## Calculated change in volume per atom and distance to the site's neighbours of point defects in crystals that contain arsenic

Listed below are 12 point defects in crystals that contain arsenic with their change in volume per atom and distance to the site's neighbours, calculated in tblite 0.8.0 at the GFN1-xTB level.

| crystal | crystal structure | defect | change in volume (%) | mean distance to neighbours (Å) |
|---|---|---|---|---|
| Al2AsP | Cm | 25% Te, −3.6% biaxial strain in the (11-20) plane | 5.068 | 2.62 |
| Al3AsP2 | Imm2 | 20% S | 1.722 | 2.43 |
| Al6As5P | Cm | Sb-doped, cell of 24 atoms | 1.284 | 2.56 |
| GaAlAs2 | P3m1 | Cd-doped, cell of 36 atoms | 1.083 | 2.69 |
| GaAl3As4 | C2/m | 6.25% Se, −1.2% biaxial strain in the (11-20) plane | 0.845 | 2.68 |
| Al5As2P3 | R3m | Ga-doped, cell of 30 atoms | 0.400 | 2.48 |
| AlGa2BAs4 | P3m1 | Ge-doped, cell of 72 atoms | 0.363 | 2.41 |
| AlGa3As3P | Cm | 16.7% Ge | 0.014 | 2.64 |
| GaAs | I-4m2 | Si-doped, +3% biaxial strain in the (001) plane, cell of 32 atoms | −0.028 | 2.38 |
| BAs | P6_3/mmc | C-doped, cell of 48 atoms | −0.878 | 1.54 |
| GaInAsP | R3m | O-doped, cell of 32 atoms | −2.549 | 2.30 |
| Al4As3P | Amm2 | 16.7% C | −5.847 | 2.08 |

Cd-doped GaAlAs2 shows the largest distance to the site's neighbours in the table, 2.69 Å. The smallest distance to the site's neighbours, 1.54 Å, belongs to C-doped BAs. Across the table, the change in volume per atom mostly increases with the distance to the site's neighbours.

AlGa3As3P with 16.7% Ge and Al3AsP2 with 20% S depart from this tendency. The distance to the site's neighbours of AlGa3As3P with 16.7% Ge is larger (2.64 Å against 2.43 Å), but its change in volume per atom is smaller (0.014 % against 1.722 %). A further exception concerns Cd-doped GaAlAs2 and Al2AsP with 25% Te: Cd-doped GaAlAs2 has the larger distance to the site's neighbours (2.69 Å against 2.62 Å), yet its change in volume per atom is smaller (1.083 % against 5.068 %). Averaged over the 9 crystals that contain aluminium, the distance to the site's neighbours is 2.51 Å. For the remaining crystals it is 2.07 Å. For Al2AsP with 25% Te and AlGa3As3P with 16.7% Ge, the distance to the site's neighbours nearly coincides (2.62 Å, 2.64 Å), while the change in volume per atom separates them (5.068 %, 0.014 %).